Computed formation energy and mean nearest-neighbour distance for crystals of space group Pmmm

Here are the formation energy and mean nearest-neighbour distance of 19 crystals of space group Pmmm. None of these values is taken from experiment: each comes from my own PET-MAD-S 1.6 calculation in UPET 0.3.1.

```
crystal	formation energy (eV/atom)	mean nearest-neighbour distance (Å)
AlIn3P4	0.14	2.69
Zr5Nb	0.12	3.03
WMo	0.00	2.74
Sc2Cu3Ru3C2	-0.10	2.14
Cu3Pt	-0.10	2.54
AlIn3AsP3	-0.14	2.65
Ta4Si3Ge	-0.17	2.55
ScVH2	-0.22	1.84
ZrTa7Si8	-0.24	2.59
Hf2TiMoSi4	-0.32	2.59
Hf2TaNbSi4	-0.34	2.64
Zr2HfTaSi4	-0.42	2.66
HfTi2NbSi4	-0.44	2.60
CaZn2SbP	-0.49	2.60
ZrTi3Si2Ge2	-0.50	2.64
Ti2SiGe	-0.51	2.62
Mg2Sn2Te3S	-0.66	2.94
CsPbICl2	-1.60	3.14
Ti4CN3	-1.79	2.12
```

In this table I find no clear relation between the formation energy and the mean nearest-neighbour distance. The formation energy ranges from −1.79 eV/atom for Ti4CN3 up to 0.14 eV/atom for AlIn3P4.